# Computed density of states near the Fermi level, distance to the site's neighbours and change in volume per atom of point defects in crystals that contain silicon

Calculations with LDA, run in CP2K, gave the density of states near the Fermi level, distance to the site's neighbours and change in volume per atom of 12 point defects in crystals that contain silicon, which are listed in the table.

| crystal | crystal structure | defect | DOS within 0.4 eV of the Fermi level (states/eV per atom) | mean distance to neighbours (Å) | change in volume (%) |
|---|---|---|---|---|---|
| Si2GeSn | P3m1 | 11.1% Bi | 0.136 | 2.65 | 0.858 |
| Si5Sn | P-3m1 | In-doped, cell of 36 atoms | 0.116 | 2.61 | 1.134 |
| Si4GeC3 | P-43m | 6.25% Ga | 0.168 | 2.12 | 0.687 |
| Si5Ge2SnC2 | R3m | 16.7% B | 0.165 | 2.12 | 0.831 |
| SiGe3Sn2 | P3m1 | As-doped, cell of 24 atoms | 0.142 | 2.58 | 0.528 |
| SiGeSn2 | R3m | 25% In | 0.182 | 2.61 | 2.066 |
| Ti3NiSi4 | Pm | 12.5% Ge | 0.501 | 2.59 | 0.500 |
| Si3Ge4C | P3m1 | Sn-doped, cell of 32 atoms | 0.109 | 2.45 | 1.885 |
| Si2GeC | R3m | 25% Sb | 0.250 | 2.22 | 16.271 |
| CoNi3Si8 | Pm-3m | 6.25% Al | 0.176 | 2.34 | 0.325 |
| Ti2SiGe | Pmma | 12.5% Sb | 0.703 | 2.68 | 1.858 |
| Si3GeC2 | Imm2 | 25% B | 0.069 | 1.96 | 3.758 |

The change in volume per atom ranged from 0.325 % for CoNi3Si8 with 6.25% Al to 16.271 % for Si2GeC with 25% Sb, so these two crystals had the smallest and the largest change in volume per atom in the set. The values did not reveal any clear link between the density of states near the Fermi level and the change in volume per atom.